## The maximum atomic spin moments of crystals that contain oxygen

Calculations with PBE in CP2K 2026.2 provide the maximum atomic spin moments of 18 crystals that contain oxygen, which are set out in the table below. The geometries were not relaxed anew here, but taken from an earlier relaxation with PBEsol. The mean atomic mass requires no calculation, since it is fixed by the chemical formula alone.

| crystal | structure | max. spin moment of an atom (μB) | mean atomic mass (u) |
|---|---|---|---|
| Fe3O4 | Fd-3m | 4.055 | 33.1 |
| Sr2MnTeO6 | I4/m | 4.823 | 45.4 |
| Fe2TeSO8F2 | C2 | 4.209 | 31.2 |
| MgTi4MnO8 | F-43m | 4.382 | 28.5 |
| VO2 | P4_2/mnm | 1.179 | 27.6 |
| VWO5 | Amm2 | 0.922 | 45.0 |
| SrRu2PbO6 | I-42m | 0.000 | 59.3 |
| SrFe2SnO6 | Fm-3m | 2.853 | 41.4 |
| Sr2ZrRuO6 | Amm2 | 0.000 | 46.4 |
| YScTi2O6 | P2_1/c | 0.975 | 32.6 |
| NbVO4 | P-42_1m | 1.837 | 34.6 |
| Cr3WO8 | Cmmm | 2.698 | 39.0 |
| Ti2MnNiO6 | R3 | 4.452 | 30.5 |
| CaMgCr4O8 | F-43m | 3.102 | 28.6 |
| V3WO8 | P2/m | 1.599 | 38.7 |
| LaCrSbO | P4/nmm | 2.967 | 82.2 |
| Sr2FeTeO6 | Fm-3m | 3.871 | 45.5 |
| VO2 | I4/mmm | 1.096 | 27.6 |

- Fe3O4 and YScTi2O6 have nearly the same mean atomic mass, 33.1 u and 32.6 u, yet their values of maximum atomic spin moment differ clearly, at 4.055 μB and 0.975 μB.
- No clear relation between the mean atomic mass and the maximum atomic spin moment emerges from these results.
- The mean maximum atomic spin moment is 4.552 μB among the 3 crystals that contain manganese and 2.091 μB among those that do not.